This table covers 10 point defects in crystals that contain nitrogen. The columns give change in volume per atom and distance to the site's neighbours, calculated with r2SCAN in VASP 6.6.1.

| crystal | crystal structure | defect | change in volume (%) | mean distance to neighbours (Å) |
|---|---|---|---|---|
| Hf3N4 | I-43d | F-doped, cell of 28 atoms | 1.85 | 2.551 |
| AlIn5N6 | P3m1 | As-doped, cell of 48 atoms | 2.86 | 2.463 |
| Al3AsPN | P3m1 | 25% Ge | -0.43 | 2.392 |
| Zr4NbN5 | C2/m | 6.67% O | 0.22 | 2.381 |
| TaNbN2 | P-3m1 | 12.5% S | 5.43 | 2.372 |
| HfTiCN | P4mm | B-doped, cell of 32 atoms | 0.98 | 2.210 |
| GaIn3N4 | P3m1 | 25% C | 1.72 | 2.203 |
| Sc5Al3N8 | P-6m2 | 4.17% C | 0.46 | 2.143 |
| Al5InN6 | P3m1 | C-doped, cell of 48 atoms | 0.67 | 1.952 |
| Al2GaIn3N6 | Cm | C-doped, cell of 24 atoms | 0.84 | 1.924 |

In this table, the change in volume per atom does not follow the distance to the site's neighbours in any clear way. Zr4NbN5 with 6.67% O and TaNbN2 with 12.5% S have nearly the same distance to the site's neighbours, 2.381 Å and 2.372 Å. Their change in volume per atom differs clearly: 0.22 % against 5.43 %. F-doped Hf3N4 has the largest distance to the site's neighbours in the table, 2.551 Å. The smallest distance to the site's neighbours belongs to C-doped Al2GaIn3N6, with 1.924 Å. For the 4 crystals that contain indium, the distance to the site's neighbours averages 2.135 Å. For the remaining crystals it averages 2.341 Å.